I ran PBEsol calculations in CP2K 2026.2 for 6 films that contain chlorine and collected their electron affinity, band gap and mean nearest-neighbour distance in the table below.

```
crystal        crystal structure                    film  electron affinity (eV)  band gap (eV)  mean nearest-neighbour distance (Å)
BaCl2(111)              fluorite                   8.4 Å                     1.8          5.277                               3.1407
Rb2PdCl6(111)              Fm-3m                   5.7 Å                     5.2          1.457                               2.5593
CaCl2(111)              fluorite                  15.3 Å                     2.4          5.049                               2.8844
KCl(110)                       –   9 Å, K at the surface                     1.4          4.374                               3.0469
RbKCl2(110)                    –  9 Å, Rb at the surface                     1.2          4.344                               3.0994
CsKCl2(110)                    –  9 Å, Cs at the surface                     0.7          3.983                               3.1059
```

Sorting by mean nearest-neighbour distance roughly reverses the order by electron affinity, since larger mean nearest-neighbour distances tend to come with smaller electron affinities. I note BaCl2(111) against RbKCl2(110) as an exception: the mean nearest-neighbour distance is 3.1407 Å vs. 3.0994 Å, so the mean nearest-neighbour distance of BaCl2(111) is larger, while its electron affinity, 1.8 eV, is larger than the 1.2 eV I get for RbKCl2(110). Of all entries, BaCl2(111) comes out with the largest mean nearest-neighbour distance (3.1407 Å). The smallest mean nearest-neighbour distance is that of Rb2PdCl6(111), at 2.5593 Å.